Table of Young's modulus, bulk modulus, volume per atom and maximum zone-centre phonon frequency without LO shift for crystals that contain nitrogen

Calculations with rev-vdW-DF2, carried out in VASP, yielded the Young's modulus, bulk modulus, volume per atom and maximum zone-centre phonon frequency without LO shift of the 6 crystals that contain nitrogen shown in the table.

| crystal | structure | Young's modulus (GPa) | bulk modulus (GPa) | volume per atom (Å³) | max. phonon at Γ, no LO shift (cm⁻¹) |
|---|---|---|---|---|---|
| TiN | rock salt | 476.79 | 288.19 | 9.462 | 525.32 |
| BN | R3m | 235.52 | 140.06 | 8.837 | 1341.50 |
| BN | P-6m2 | 234.95 | 140.00 | 8.839 | 1344.56 |
| B2SbN3 | P6_3/mcm | 185.48 | 148.32 | 10.815 | 1150.46 |
| AlN | P-6m2 | 129.12 | 104.29 | 11.883 | 846.70 |
| Li2C2SN2O | Pm | 27.13 | 21.62 | 15.018 | 2241.91 |

The volume per atom ranges from 8.837 Å³ for BN (R3m) to 15.018 Å³ for Li2C2SN2O. Crystals with a higher Young's modulus tend to have a smaller volume per atom. The tendency is not followed by TiN and BN (R3m). Although the Young's modulus of TiN is higher (476.79 GPa against 235.52 GPa), its volume per atom is larger than that of BN (R3m) (9.462 Å³ against 8.837 Å³). Averaged over the 3 crystals that contain boron, the volume per atom is 9.497 Å³, compared with 12.121 Å³ for the rest of the table.